## Table of volume per atom, density of states near the Fermi level and formation energy for crystals of four elements

For 16 crystals of four elements the volume per atom, density of states near the Fermi level and formation energy were computed with PBEsol, using VASP 6.6.1, and the results are listed below.

\begin{tabular}{lrrr}
\hline
crystal & volume per atom (Å³) & DOS within 0.2 eV of the Fermi level (states/eV per atom) & formation energy (eV/atom) \\
\hline
CuAgB2C2 (P-3m1) & 9.628 & 0.172 & 0.3028 \\
CdCoSi2As2 (R3m) & 17.416 & 0.555 & 0.0722 \\
BaCdCuPd (F-43m) & 22.256 & 0.427 & -0.0161 \\
ScHfW2Mo2 (Imm2) & 17.745 & 0.688 & -0.0641 \\
Ca4Li2ZnCd (R-3m) & 26.825 & 0.971 & -0.1424 \\
CsLi2CuS2 (P-6m2) & 22.030 & 0.180 & -0.1581 \\
InCuAgPd (F-43m) & 15.681 & 0.328 & -0.1773 \\
Zr2ZnAl2Ni (C2/m) & 16.479 & 0.735 & -0.4374 \\
Mg3Ag2P2Se (P4/mmm) & 18.236 & 0.384 & -0.4587 \\
Ti4AlInC2 (P-6m2) & 14.162 & 0.319 & -0.7517 \\
Ti2InS4I (P4/mmm) & 25.949 & 0.755 & -0.7644 \\
NaSc2CuTe4 (P4/mmm) & 24.682 & 0.277 & -0.7691 \\
ZrPtRuSi2 (I-4m2) & 15.370 & 0.370 & -0.9172 \\
Sb2POF (P4/nmm) & 16.951 & 0.152 & -0.9493 \\
Cs2HgBiCl6 (P4/mmm) & 33.218 & 0.192 & -1.3098 \\
K2AgRuF6 (Fm-3m) & 15.995 & 0.761 & -1.9402 \\
\hline
\end{tabular}

The volume per atom is largest for Cs2HgBiCl6, with 33.218 Å³, and smallest for CuAgB2C2, with 9.628 Å³. I could not see any consistent connection between the densities of states near the Fermi level and the volumes per atom in this set. Ti2InS4I and K2AgRuF6 almost match in density of states near the Fermi level (0.755 states/eV per atom, 0.761 states/eV per atom), and still the volume per atom separates them clearly (25.949 Å³, 15.995 Å³). Averaged over the 4 entries that contain silver, the volume per atom is 14.885 Å³, compared with 21.090 Å³ for the remaining ones.